In the following table you will find 10 crystals of three elements together with their longitudinal speed of sound, Young's modulus and density. All of these numbers were calculated with PBE in the unnamed plane-wave code.

| crystal | longitudinal speed of sound (km/s) | Young's modulus (GPa) | density (g/cm³) |
|---|---|---|---|
| Sb2Te2Se (P2_1/m) | 2.18 | 24.56 | 5.79 |
| ZnHg3Se4 (P-43m) | 3.07 | 43.16 | 7.10 |
| Y4BiSb3 (Pm-3m) | 4.07 | 87.53 | 6.37 |
| AgHgPd2 (C2/m) | 3.58 | 88.22 | 12.54 |
| ZrTiSi2 (Pmmm) | 5.84 | 97.46 | 4.96 |
| TiZnO3 (Pna2_1) | 5.12 | 127.95 | 5.13 |
| BaTiO3 (cubic perovskite) | 7.15 | 262.23 | 5.96 |
| ZrHfN2 (Pmmn) | 6.66 | 385.22 | 10.34 |
| TiTaN2 (I4_1/amd) | 7.07 | 415.09 | 10.45 |
| B3PN2 (Cmc2_1) | 13.55 | 572.49 | 3.27 |

The highest density in the table belongs to AgHgPd2, at 12.54 g/cm³, and the lowest to B3PN2, at 3.27 g/cm³. If I sort the crystals by longitudinal speed of sound, the densities show no clear pattern along the list. Compare BaTiO3 with TiTaN2. With 7.15 km/s and 7.07 km/s, the two are almost alike in longitudinal speed of sound, yet the density is 5.96 g/cm³ for BaTiO3 and 10.45 g/cm³ for TiTaN2.